Using EAM calculations run in LAMMPS, the surface energy and mean nearest-neighbour distance were determined for 8 films with (10-11) faces. The results are shown below.

```
crystal        crystal structure    film  surface energy (J/m²)  mean nearest-neighbour distance (Å)
Ru(10-11)                    hcp   4.1 Å                   2.99                               2.6305
Pd2Pt3(10-11)               R-3m   9.5 Å                   2.20                               2.6639
Pd4Mo(10-11)                R-3m   9.5 Å                   1.76                               2.6656
AlCu(10-11)                 R-3m   7.2 Å                   1.31                               2.4478
AlAg(10-11)                 R-3m   7.7 Å                   1.05                               2.7901
Al(10-11)               P6_3/mmc   7.8 Å                   0.99                               2.7943
Ag(10-11)                   R-3m   9.8 Å                   0.65                               2.8599
Mg(10-11)                   R-3m  11.0 Å                   0.37                               3.1382
```

Sorting the crystals by mean nearest-neighbour distance reveals a general tendency for the surface energy to be lower where the mean nearest-neighbour distance is larger. A counterexample is provided by Pd2Pt3(10-11), whose mean nearest-neighbour distance of 2.6639 Å is larger than the 2.4478 Å of AlCu(10-11), while its surface energy of 2.20 J/m² is higher than that of AlCu(10-11), which is 1.31 J/m². The two ends of the range in mean nearest-neighbour distance are marked by Mg(10-11), with 3.1382 Å, and by AlCu(10-11), with 2.4478 Å.